The longitudinal speed of sound and shear modulus of crystals that contain antimony

Below you will find 12 crystals that contain antimony. Their longitudinal speed of sound and shear modulus were calculated with MACE-MPA-0, and MACE was the program used.

| crystal | structure | longitudinal speed of sound (km/s) | shear modulus (GPa) |
|---|---|---|---|
| GaBi2SbTe6 | Cm | 2.14 | 7.4 |
| Ga3InSb3As | Amm2 | 3.79 | 21.9 |
| Li6BiSb | P4/mmm | 3.90 | 25.5 |
| La3Rh3SnSb2 | Amm2 | 3.98 | 33.9 |
| GaInSbP | Pmm2 | 4.11 | 23.8 |
| AlGa3Sb3As | R3m | 4.14 | 25.8 |
| Ta4Fe4Bi3Sb | P-43m | 4.38 | 48.2 |
| Al2B3Sb5 | C2 | 4.81 | 30.6 |
| Ga3InSbP3 | R3m | 4.91 | 33.3 |
| Ta5NbSb2 | P-4m2 | 5.08 | 80.2 |
| Al8SbAs4PN2 | Fmm2 | 5.97 | 30.3 |
| GaB3SbP3 | R3m | 6.16 | 41.5 |

A quick scan shows that the shear modulus ranges from 7.4 GPa for GaBi2SbTe6 up to 80.2 GPa for Ta5NbSb2. As a general pattern, the longitudinal speed of sound tends to be higher where the shear modulus is higher. Some crystals may not follow it. Not every pair follows it. Compare Ta4Fe4Bi3Sb and Al8SbAs4PN2: the shear modulus of Ta4Fe4Bi3Sb is 48.2 GPa, that of Al8SbAs4PN2 is 30.3 GPa, but for the longitudinal speed of sound we find 4.38 km/s for Ta4Fe4Bi3Sb and 5.97 km/s for Al8SbAs4PN2, so the longitudinal speed of sound of Ta4Fe4Bi3Sb is lower.

Whether all of these crystals can be made is not something these calculations show. Some of them exist only on paper.